For 9 crystals of space group P4/mmm that contain phosphorus, the elastic constant C12, Young's modulus and longitudinal speed of sound were calculated with PBEsol using the unnamed plane-wave code, and the results are given below. The column for the mean atomic mass is derived from the chemical formula of each crystal.

```
crystal,C12 (GPa),Young's modulus (GPa),longitudinal speed of sound (km/s),mean atomic mass (u)
Cs2AuPBr6,24.6,35.69,3.0,97
GaPd5P,179.4,198.37,5.3,90
GaRh5P,194.9,246.81,5.9,88
TaNbP2,216.9,219.49,5.9,84
Cs2AuPCl6,31.6,37.68,3.4,71
HfTiPC,139.0,296.50,6.5,67
GaNi5P,163.6,258.30,6.4,56
MgZr2P3Cl,96.5,129.03,6.4,48
Li5MoP2N,60.8,140.52,7.3,23
```

For most crystals in the table, a higher longitudinal speed of sound is accompanied by a lower mean atomic mass. Against this tendency, the mean atomic mass of GaRh5P (88 u) is higher than that of Cs2AuPCl6 (71 u), even though the longitudinal speed of sound of GaRh5P (5.9 km/s) is higher than that of Cs2AuPCl6 (3.4 km/s). The highest longitudinal speed of sound in the table is found for Li5MoP2N (7.3 km/s), the lowest for Cs2AuPBr6 (3.0 km/s).